Calculations with BLYP in SIESTA were made for 12 crystals that contain oxygen, and the effective hole mass and band gap obtained from them are listed below. Before these calculations, the structures had been relaxed with a different method, PBE. The column with the mean atomic mass did not come from the calculations but from the formulas.

| crystal | hole mass (mₑ) | band gap (eV) | mean atomic mass (u) |
|---|---|---|---|
| ScBO3 (R-3c) | 1.721 | 4.15 | 20.8 |
| K3As5O9 (P31m) | 2.048 | 3.07 | 37.4 |
| Sn4BiSb3O14 (R-3m) | 3.077 | 2.21 | 57.9 |
| Mg2TiGeO6 (R3) | 1.661 | 3.13 | 26.5 |
| Sn2BiSbO7 (Imma) | 2.322 | 2.15 | 61.8 |
| MgZn4O5 (R3m) | 0.635 | 1.23 | 36.6 |
| WO3 (P1) | 2.482 | 2.63 | 58.0 |
| Sn4Bi3SbO14 (R-3m) | 4.259 | 2.39 | 65.8 |
| Sn2Sb2O7 (Fd-3m) | 2.723 | 2.23 | 53.9 |
| TaVO5 (Pm) | 1.957 | 0.65 | 44.6 |
| MgSn5O6 (P3m1) | 2.806 | 0.92 | 59.5 |
| NaScZr2O6 (I-42m) | 1.298 | 2.99 | 34.6 |

The effective hole mass ranged from 0.635 mₑ for MgZn4O5 to 4.259 mₑ for Sn4Bi3SbO14. Crystals with a higher mean atomic mass tended to have a larger effective hole mass as well.

This did not hold for Sn2BiSbO7 and Sn4BiSb3O14. The mean atomic mass of Sn2BiSbO7 was higher (61.8 u against 57.9 u), while its effective hole mass was smaller (2.322 mₑ against 3.077 mₑ). The comparison of MgZn4O5 with ScBO3 gave one more exception. In spite of the higher mean atomic mass of MgZn4O5, 36.6 u compared with 20.8 u, its effective hole mass of 0.635 mₑ was smaller than the 1.721 mₑ of ScBO3. Averaged over the 5 crystals that contain tin, the effective hole mass came to 3.037 mₑ, against 1.686 mₑ for the remaining crystals. Measured band gaps are usually larger than those calculated with BLYP.